# Worked example: transverse speed of sound, shear modulus and bulk modulus of elemental crystals

We start with a table of 19 elemental crystals. Its columns show the transverse speed of sound, shear modulus and bulk modulus, each calculated with the unnamed plane-wave code at the r2SCAN level.

```
crystal        transverse speed of sound (km/s)  shear modulus (GPa)  bulk modulus (GPa)
Ba (bcc)                                    1.3                 6.06                8.50
Te (P3_221)                                 1.4                10.85               15.86
Y (fcc)                                     2.0                17.57               37.97
Mg (hcp)                                    3.6                22.95               39.69
Sn (R-3)                                    2.0                24.85               39.80
Sn (diamond)                                2.1                25.15               42.98
Sn (P6_3/mmc)                               2.1                25.40               43.14
Al (hcp)                                    3.3                30.17               89.00
Sc (P6/mmm)                                 3.2                31.60               55.20
Zr (hcp)                                    2.5                40.36               95.22
Nb (Fd-3m)                                  2.4                47.78              176.33
Si (I4_1/amd)                               4.1                52.20              109.55
Si (Cmcm)                                   4.9                52.37               84.45
Ti (P6/mmm)                                 3.9                70.49              118.76
Si (R-3)                                    5.3                70.87               86.89
Si (Ia-3)                                   5.4                75.11               91.72
Co (Fd-3m)                                  3.3                94.73              204.89
Cr (bcc)                                    4.3               140.78              279.32
Tc (hcp)                                    3.6               144.37              320.45
```

There is a tendency here: the higher the transverse speed of sound, the higher the shear modulus. It does not hold for every pair. Compared with Nb, Mg has the higher transverse speed of sound (3.6 km/s against 2.4 km/s), yet its shear modulus of 22.95 GPa is lower than the 47.78 GPa of Nb. Of the crystals in the table, Si (Ia-3) has the highest transverse speed of sound, at 5.4 km/s, and Ba has the lowest, at 1.3 km/s.